Listed here are 6 crystals that contain samarium together with their density of states near the Fermi level and net spin moment per atom. The calculations used r2SCAN as implemented in VASP. The calculations start from structures already relaxed with PBE. Mean atomic masses come straight from the formulas, not from the calculations.

| crystal | structure | mean atomic mass (u) | DOS within 0.2 eV of the Fermi level (states/eV per atom) | net moment per atom (μB) |
|---|---|---|---|---|
| SmCd | CsCl type | 131.38 | 3.688 | 2.972 |
| SmTiSO2 | P4/mmm | 52.46 | 1.059 | 1.173 |
| SmZn2Pd2 | I4/mmm | 98.79 | 0.981 | 1.203 |
| SmB5P | P4mm | 33.63 | 0.724 | 0.817 |
| SmCuBiO4 | I4mm | 69.55 | 0.699 | 0.689 |
| SmY2ClO4 | P4/mmm | 53.45 | 0.582 | 0.625 |

- Of all entries, SmCd has the largest net spin moment per atom (2.972 μB) and SmY2ClO4 the smallest (0.625 μB).
- On the whole, net spin moment per atom follows density of states near the Fermi level: where the density of states near the Fermi level is higher, the net spin moment per atom tends to be larger.
- Compare SmTiSO2 with SmZn2Pd2. SmTiSO2 has the higher density of states near the Fermi level, 1.059 states/eV per atom against 0.981 states/eV per atom, and still its net spin moment per atom of 1.173 μB is smaller than the 1.203 μB of SmZn2Pd2.